**Density and mean nearest-neighbour distance of crystals that contain zirconium**

We use GPAW with PBE+D3(BJ) to calculate the density and mean nearest-neighbour distance of 10 crystals that contain zirconium. The table shows the results. We do not calculate the mean atomic mass. We take it from the formula of each crystal.

```
crystal      structure  mean atomic mass (u)  density (g/cm³)  mean nearest-neighbour distance (Å)
ZrSnCl8             P2                  49.4              3.0                                 2.40
ZrHf2Ti2S10         C2                  57.6              4.7                                 2.46
ZrTiSe2S2        P-3m1                  60.2              4.8                                 2.55
ZrReMo2S8         P3m1                  60.5              5.5                                 2.44
Zr2Br3Cl3        P-62m                  66.1              3.8                                 2.60
ZrHfP2Cl2           Pm                  67.1              4.9                                 2.56
Zr2Se3S             Cm                  75.2              5.3                                 2.61
ZrSiTe          P4/nmm                  82.3              6.6                                 2.76
ZrMoTe2Se2          Cm                 100.1              7.0                                 2.65
ZrHf3Se8          C2/m                 104.9              7.2                                 2.67
```

The largest mean nearest-neighbour distance we find is that of ZrSiTe, 2.76 Å, and the smallest mean nearest-neighbour distance is that of ZrSnCl8, 2.40 Å. The mean atomic mass and the mean nearest-neighbour distance mostly rise together: a higher mean atomic mass usually comes with a larger mean nearest-neighbour distance. Compared with ZrHf2Ti2S10, ZrReMo2S8 goes against the trend. It has a higher mean atomic mass, 60.5 u instead of 57.6 u, and still its mean nearest-neighbour distance of 2.44 Å is smaller than the 2.46 Å of ZrHf2Ti2S10.